### Table of minimum direct gaps for crystals that contain gallium

The unnamed code was used with HSEsol to calculate minimum direct gaps. The calculations cover 13 crystals that contain gallium. The table below gives the results. PBEsol was used for an earlier relaxation of the crystal structures. The mean atomic mass is not a calculated result. It follows directly from the chemical formula.

```
crystal	structure	mean atomic mass (u)	minimum direct gap (eV)
AlGaInP3	P3m1	51	1.9
Ga3AlAs4	R3m	67	1.5
GaP	zinc blende	50	2.8
GaInSbAs	P3m1	95	0.4
AlGa2In3P6	C2	58	2.0
GaBO3	R-3c	26	6.1
AlGaO3	R-3c	29	4.7
Y2GaInO6	P-6m2	46	4.1
LaGaO3	Imma	51	5.3
AlGa4As3P2	I-4m2	59	2.0
GaIn3O6	R3	51	3.0
AlGa2SbP2	Imm2	58	1.4
Ga2O3	Ia-3	37	4.3
```

As a rule, the minimum direct gap is smaller in crystals whose mean atomic mass is higher. Compare LaGaO3 with Y2GaInO6. The mean atomic mass is 51 u for LaGaO3 and 46 u for Y2GaInO6, so it is higher for LaGaO3. The minimum direct gap is 5.3 eV for LaGaO3 and 4.1 eV for Y2GaInO6, which is larger for LaGaO3.

Of all crystals in the table, GaBO3 has the largest minimum direct gap, with 6.1 eV. GaInSbAs has the smallest, with 0.4 eV. The mean atomic mass is almost equal for GaP (50 u) and LaGaO3 (51 u). The minimum direct gap, however, is 2.8 eV for the first and 5.3 eV for the second.